**A look at band gap, mean nearest-neighbour distance and density in crystals that contain sodium**

What follows are the calculated band gap, mean nearest-neighbour distance and density of 10 crystals that contain sodium. The method was r2SCAN, and the program was VASP. Unlike the other columns, the mean atomic mass is not a calculated value. It is read off the formula.

```
crystal            band gap (eV)  mean nearest-neighbour distance (Å)  density (g/cm³)  mean atomic mass (u)
NaLi3H4 (Pmmm)              3.95                                 2.05             1.05                  5.98
NaHF2 (R-3m)                7.87                                 1.42             2.25                 15.50
NaClO4 (F-43m)              5.32                                 1.71             2.13                 20.41
NaPC (Pmmn)                 2.38                                 1.91             1.58                 21.99
K2NaTaNb2O9 (Pm)            2.48                                 2.07             5.32                 40.80
Rb2NaTi2AgO6 (C2)           2.83                                 2.09             4.48                 41.13
Na3TeF (Pm-3m)              3.09                                 2.52             3.54                 43.11
NaSrP (P4/nmm)              0.70                                 2.81             2.39                 47.19
Na2Ag7P3 (C2/m)             0.92                                 2.45             4.21                 74.50
NaLiTa2Se6 (Cmmm)           0.00                                 2.63             6.15                 86.57
```

The mean nearest-neighbour distance and the mean atomic mass mostly move together. A larger mean nearest-neighbour distance usually comes with a higher mean atomic mass. NaLi3H4 and NaClO4 break the pattern. The mean nearest-neighbour distance of NaLi3H4, 2.05 Å, is larger than the 1.71 Å of NaClO4. Even so, its mean atomic mass is lower: 5.98 u against 20.41 u.